The following table gives the surface energy and mean nearest-neighbour distance of 15 films that contain hafnium. The values are results of PET-OMAD-S calculations carried out in UPET.

| crystal | crystal structure | film | surface energy (J/m²) | mean nearest-neighbour distance (Å) |
|---|---|---|---|---|
| HfSnS4(110) | Imma | 10.3 Å | 0.459 | 2.4682 |
| HfV3(100) | Cmmm | 9.2 Å | 2.114 | 2.4337 |
| ZrHfC2(110) | P4/mmm | 9.4 Å | 1.867 | 2.2557 |
| Zr2HfCN2(010) | Imm2 | 6.9 Å | 1.612 | 2.2338 |
| Hf2TaC3(001) | Immm | 14.5 Å | 3.374 | 2.2071 |
| Zr2Hf3N5(010) | Immm | 4.5 Å | 1.452 | 2.1847 |
| ZrHfN2(110) | P4/mmm | 4.6 Å | 1.457 | 2.1844 |
| HfNbCN(110) | P4/mmm | 6.7 Å | 1.510 | 2.1811 |
| Hf3CN2(10-10) | P6_322 | 9.4 Å | 2.921 | 2.1702 |
| ZrHf2CN2(010) | Imm2 | 4.6 Å | 1.614 | 2.1599 |
| Hf5CN4(110) | I4/m | 5.1 Å | 2.235 | 2.1180 |
| HfTiN2(110) | P4/mmm | 8.7 Å | 1.337 | 2.1132 |
| HfTi3N2(010) | Amm2 | 13.9 Å | 2.027 | 2.0748 |
| HfTiTaN3(11-20) | P3m1 | 7.7 Å | 2.593 | 2.0713 |
| HfSiO4(010) | Cmmm | 9.8 Å | 1.554 | 1.8513 |

As far as this table goes, the surface energy does not follow the mean nearest-neighbour distance in any clear way. Of the crystals in the table, HfSnS4(110) has the largest mean nearest-neighbour distance, at 2.4682 Å, and HfSiO4(010) the smallest, at 1.8513 Å.